Table entries give the bulk modulus, shear modulus, longitudinal speed of sound and Debye temperature for 10 crystals that contain niobium. These values come from PET-OMat-S calculations carried out in UPET.

\begin{tabular}{lrrrr}
\hline
crystal & bulk modulus (GPa) & shear modulus (GPa) & longitudinal speed of sound (km/s) & elastic Debye temperature (K) \\
\hline
ScNbGe2 (Amm2) & 108.8 & 36 & 4.93 & 300.2 \\
TaNb3Ge4Bi2Sb2 (I4mm) & 116.5 & 68 & 4.62 & 322.0 \\
Li2TaNbO6 (R-3) & 139.3 & 96 & 6.78 & 602.5 \\
Nb3Ru3Si2GeSn (Pm) & 157.1 & 55 & 5.39 & 339.5 \\
TaNbP2 (Pmm2) & 195.3 & 123 & 6.44 & 493.3 \\
Ta2NbWO8 (C2/m) & 198.5 & 77 & 5.91 & 431.0 \\
NbNi6Mo (P2\_1/m) & 218.8 & 88 & 6.02 & 448.0 \\
Ta5Nb2WC6 (Pm) & 267.8 & 106 & 5.63 & 413.4 \\
HfTaNbC3 (I4mm) & 275.0 & 178 & 6.66 & 571.0 \\
NbWMoC3 (Amm2) & 329.5 & 203 & 7.60 & 659.2 \\
\hline
\end{tabular}

In general, the longitudinal speed of sound rises with the Debye temperature, though not in every case. The tendency does not hold for TaNb3Ge4Bi2Sb2 and ScNbGe2: TaNb3Ge4Bi2Sb2 has the higher Debye temperature, 322.0 K against 300.2 K, but a lower longitudinal speed of sound, 4.62 km/s against 4.93 km/s. The longitudinal speed of sound ranges from 4.62 km/s for TaNb3Ge4Bi2Sb2 to 7.60 km/s for NbWMoC3. Among the 3 entries that contain germanium, the mean longitudinal speed of sound is 4.98 km/s. Among the other entries, it is 6.43 km/s.